Summary of calculated band gap and density in crystals that contain yttrium

For 7 crystals that contain yttrium, the table gives the band gap and density. These are calculated values, obtained with PBE in VASP.

```json
[
  {"crystal": "LaYAl2O6", "structure": "I-42m", "band gap (eV)": 3.7, "density (g/cm³)": 5.84},
  {"crystal": "BaCaYSbO6", "structure": "F-43m", "band gap (eV)": 3.4, "density (g/cm³)": 5.40},
  {"crystal": "Y2ZnO4", "structure": "R3m", "band gap (eV)": 2.3, "density (g/cm³)": 4.94},
  {"crystal": "BaCaYBiO6", "structure": "F-43m", "band gap (eV)": 2.1, "density (g/cm³)": 5.97},
  {"crystal": "Y3Sc2GaN6", "structure": "P4mm", "band gap (eV)": 0.3, "density (g/cm³)": 5.40},
  {"crystal": "YSc4N5", "structure": "R-3m", "band gap (eV)": 0.0, "density (g/cm³)": 4.63},
  {"crystal": "Y2Fe5Ni5", "structure": "Amm2", "band gap (eV)": 0.0, "density (g/cm³)": 7.32}
]
```

The density spans from 4.63 g/cm³ for YSc4N5 to 7.32 g/cm³ for Y2Fe5Ni5. The band gap and the density do not show any clear connection across these crystals. Not every crystal here is known to be makeable. Calculations like these cannot show that, and some of the crystals exist only on paper.